**The mean nearest-neighbour distance and density of crystals of three elements from calculation**

Collected below are the mean nearest-neighbour distance and density of 9 crystals of three elements, obtained from PBEsol calculations carried out with GPAW 26.7.0. Strictly speaking, the mean atomic mass is not an outcome of the calculations but a consequence of the composition given by the formula.

| crystal | structure | mean atomic mass (u) | mean nearest-neighbour distance (Å) | density (g/cm³) |
|---|---|---|---|---|
| LuYAu6 | R-3m | 180.7 | 2.9012 | 15.63 |
| TaVC2 | Imm2 | 64.0 | 2.1425 | 10.32 |
| Ni2RuGe | Heusler | 72.8 | 2.5000 | 10.05 |
| Ni2CuSn | Heusler | 74.9 | 2.5537 | 9.70 |
| Sc2Sn2O7 | Fd-3m | 39.9 | 2.0746 | 5.69 |
| Sr2BiH | P4/mmm | 96.3 | 2.8271 | 5.26 |
| Al3InSb4 | Amm2 | 85.4 | 2.6780 | 4.68 |
| NbVO4 | Cm | 34.6 | 1.8837 | 4.62 |
| Mg2AsI | P3m1 | 62.6 | 2.6937 | 3.94 |

Crystals with a larger mean nearest-neighbour distance tend to have a higher mean atomic mass as well. A comparison of Mg2AsI with Ni2RuGe runs the other way. With 2.6937 Å against 2.5000 Å, the mean nearest-neighbour distance of Mg2AsI is larger, while its mean atomic mass, 62.6 u against 72.8 u, is lower.